Table of elastic constant C12, Debye temperature and shear modulus for crystals of three elements

Below are 8 crystals of three elements. Their elastic constant C12, Debye temperature and shear modulus come from calculations with PET-MAD-S 1.6 in UPET 0.3.1.

```
crystal,C12 (GPa),elastic Debye temperature (K),shear modulus (GPa)
TiAl2Rh (P3m1),59.04,451,63
Lu4Bi3P (Pm-3m),16.54,211,38
Zr7C3N4 (R-3m),112.90,658,149
HfZn3Ga3 (R-3m),53.19,311,47
MgAuSb (half-Heusler),57.89,219,29
AlInO3 (P6_3/mmc),155.87,620,99
GaH2F (P4/mmm),21.79,562,49
ZrCdN2 (P3m1),105.10,368,48
```

Of all the crystals, Zr7C3N4 has the highest Debye temperature (658 K). Lu4Bi3P has the lowest Debye temperature (211 K). The Debye temperature and the shear modulus tend to rise together. A crystal with a higher Debye temperature usually has a higher shear modulus too. MgAuSb does not fit the trend when compared with Lu4Bi3P. It has the higher Debye temperature of the two (219 K and 211 K). However, its shear modulus is lower (29 GPa and 38 GPa).